Phonon-limited resistivity at 300 K and mean nearest-neighbour distance of crystals of two elements

We calculated the phonon-limited resistivity at 300 K and mean nearest-neighbour distance of 19 crystals of two elements with r2SCAN, using the unnamed code. The table collects the results. Mean atomic mass comes straight from the formula, not from the calculations.

<table>
<tr><th>crystal</th><th>structure</th><th>resistivity from phonons at 300 K (μΩ cm)</th><th>mean nearest-neighbour distance (Å)</th><th>mean atomic mass (u)</th></tr>
<tr><td>LaPd3</td><td>Cu3Au type</td><td>7.5</td><td>2.9706</td><td>114.54</td></tr>
<tr><td>SrGa4</td><td>I4/mmm</td><td>19.1</td><td>2.7319</td><td>73.30</td></tr>
<tr><td>NiRu5</td><td>P-6m2</td><td>11.2</td><td>2.5884</td><td>94.01</td></tr>
<tr><td>TiGa</td><td>P4/mmm</td><td>15.1</td><td>2.7939</td><td>58.80</td></tr>
<tr><td>Al3Rh</td><td>Cu3Au type</td><td>12.0</td><td>2.7187</td><td>45.96</td></tr>
<tr><td>Cu2Si</td><td>P-62m</td><td>16.2</td><td>2.4680</td><td>51.73</td></tr>
<tr><td>V3Ru</td><td>Cmcm</td><td>10.6</td><td>2.5406</td><td>63.47</td></tr>
<tr><td>TaMo7</td><td>P4/mmm</td><td>7.0</td><td>2.7376</td><td>106.57</td></tr>
<tr><td>ScGa3</td><td>Cu3Au type</td><td>12.8</td><td>2.8814</td><td>63.53</td></tr>
<tr><td>TiMo2</td><td>CdI2 type</td><td>16.4</td><td>2.6926</td><td>79.92</td></tr>
<tr><td>ZnPd</td><td>P4/mmm</td><td>3.9</td><td>2.6379</td><td>85.90</td></tr>
<tr><td>LiMg</td><td>Cmme</td><td>6.1</td><td>2.9369</td><td>15.62</td></tr>
<tr><td>ScAg2</td><td>I4/mmm</td><td>9.1</td><td>2.9057</td><td>86.90</td></tr>
<tr><td>Al3Ni2</td><td>P-3m1</td><td>5.0</td><td>2.4209</td><td>39.67</td></tr>
<tr><td>Mg2Zn</td><td>antifluorite</td><td>5.6</td><td>2.7774</td><td>38.00</td></tr>
<tr><td>TaW2</td><td>CdI2 type</td><td>4.3</td><td>2.7659</td><td>182.88</td></tr>
<tr><td>V5Sn</td><td>Cmmm</td><td>76.2</td><td>2.5512</td><td>62.24</td></tr>
<tr><td>AgPt2</td><td>I4/mmm</td><td>17.2</td><td>2.7594</td><td>166.01</td></tr>
<tr><td>PtRh2</td><td>Immm</td><td>6.8</td><td>2.7053</td><td>133.63</td></tr>
</table>

The phonon-limited resistivity at 300 K ranges from 3.9 μΩ cm for ZnPd up to 76.2 μΩ cm for V5Sn. The mean nearest-neighbour distance and the phonon-limited resistivity at 300 K vary here without any clear connection. The mean nearest-neighbour distance of V3Ru is 2.5406 Å, that of V5Sn 2.5512 Å, close to each other. Yet the phonon-limited resistivity at 300 K is 10.6 μΩ cm for V3Ru and 76.2 μΩ cm for V5Sn.